### Formation energy and maximum zone-centre phonon frequency without LO shift for a set of crystals of space group R3m

For 17 crystals of space group R3m, the table gives the formation energy and maximum zone-centre phonon frequency without LO shift as calculated with PET-OMAD-S in UPET.

```
crystal      formation energy (eV/atom)  max. phonon at Γ, no LO shift (cm⁻¹)
GeSn4C5                           0.869                               1217.15
Si9C5                             0.416                                898.62
Ge11Pb3                           0.171                                261.92
Ga3Sb4As2P5                       0.059                                349.01
B3Sb2N5                          -0.021                               1142.31
Ga3In2Sb5                        -0.086                                209.26
AlIn4Sb3As2                      -0.115                                311.24
Mg2Sn2As3                        -0.229                                207.25
CdHgTeS                          -0.268                                255.54
InCdSbS                          -0.295                                271.73
Al4SbP3                          -0.407                                433.54
Mg4SnTe4Se                       -0.765                                262.67
TiMoN2                           -0.912                                821.81
MgSiN2                           -0.954                               1028.86
TiNbN2                           -1.236                                558.33
Y2Sc2InN5                        -1.519                                604.21
Cs3LuBr3Cl3                      -1.923                                248.05
```

In the table, GeSn4C5 has the highest formation energy, at 0.869 eV/atom, and Cs3LuBr3Cl3 has the lowest formation energy, at -1.923 eV/atom. No clear connection between the maximum zone-centre phonon frequency without LO shift and the formation energy can be seen here. The 5 crystals that contain nitrogen have a mean formation energy of -0.928 eV/atom. The others have a mean of -0.214 eV/atom.